### Calculated band gaps of crystals that contain hydrogen

Below are band gaps of 8 crystals that contain hydrogen, calculated with MS2 using VASP 6.6.1. Geometries come from a prior relaxation with PBE. Mean atomic masses come straight from the formulas, not from the calculations.

```
crystal,structure,band gap (eV),mean atomic mass (u)
ZrNb2H4,I4_1/a,0.0,40.15
MnH4BrClO2,Cm,2.9,22.92
MnHI,P6_3/mmc,0.4,60.95
ZrV2H4,I4_1/a,0.0,28.16
NiH4BrClO2,Cm,2.2,23.34
VHI,P6_3/mmc,0.0,59.62
MgH4BrClO2,Cm,5.0,19.52
CoH4BrClO2,Cm,2.1,23.37
```

A mean band gap of 3.0 eV holds for the 4 crystals that contain chlorine, against 0.1 eV for the rest. Crystals with a larger band gap mostly have a lower mean atomic mass. Compare MnHI with ZrNb2H4. MnHI has the larger band gap, 0.4 eV against 0.0 eV, and still its mean atomic mass of 60.95 u is higher than the 40.15 u of ZrNb2H4.